The table below lists the estimated Vickers hardness and formation energy of 6 crystals that contain germanium, all calculated with PET-OMat-S in UPET 0.3.1.

| crystal | estimated Vickers hardness (GPa) | formation energy (eV/atom) |
|---|---|---|
| Si7Ge3 (R3m) | 9 | 0.017 |
| Si2Ge (I4_1/amd) | 8 | 0.018 |
| SiGe (Pm) | 8 | 0.020 |
| Si2Ge7Sn (Imm2) | 6 | 0.042 |
| Si4Ge3C (P-43m) | 8 | 0.204 |
| Si6Ge3Sn2C (Cm) | 6 | 0.261 |

As for the formation energy, the two ends of the range are marked by Si6Ge3Sn2C with 0.261 eV/atom and by Si7Ge3 with 0.017 eV/atom. If you plot the estimated Vickers hardness against the formation energy, most points follow a falling trend, so a higher formation energy usually means a lower estimated Vickers hardness. Contrary to this tendency, Si4Ge3C has a higher formation energy than Si2Ge7Sn (0.204 eV/atom against 0.042 eV/atom), while its estimated Vickers hardness is higher (8 GPa against 6 GPa).